The following table collects calculated values of the effective hole mass, effective electron mass and band gap for 8 sheets that contain antimony. Each value was obtained with r2SCAN+D3(BJ), as implemented in VASP.

| crystal | form | hole mass (mₑ) | electron mass (mₑ) | band gap (eV) |
|---|---|---|---|---|
| Sb4Te5Se | 3 layers | 0.94 | 0.104 | 0.4 |
| BiSb3Te4Se2 | 2 layers | 0.50 | 0.103 | 0.6 |
| Bi3SbTe6 | 3 layers | 0.45 | 0.105 | 0.7 |
| Bi3SbTe3Se3 | 2 layers | 0.40 | 0.114 | 0.7 |
| BiSb3Te6 | single layer | 0.50 | 0.111 | 1.0 |
| AgSbP2Se6 | 2 layers | 1.02 | 0.520 | 1.5 |
| InSbS | single layer | 1.06 | 0.266 | 2.2 |
| SbI3 | single layer | 1.37 | 0.425 | 2.5 |

The effective electron mass ranges from 0.103 mₑ for BiSb3Te4Se2 to 0.520 mₑ for AgSbP2Se6. The effective electron mass and the band gap tend to increase together. Sb4Te5Se and BiSb3Te4Se2 run against this tendency. Sb4Te5Se has the larger effective electron mass (0.104 mₑ against 0.103 mₑ), yet its band gap is smaller (0.4 eV against 0.6 eV). Among the 5 entries that contain tellurium, the mean effective electron mass is 0.107 mₑ. Among the other entries, it is 0.404 mₑ.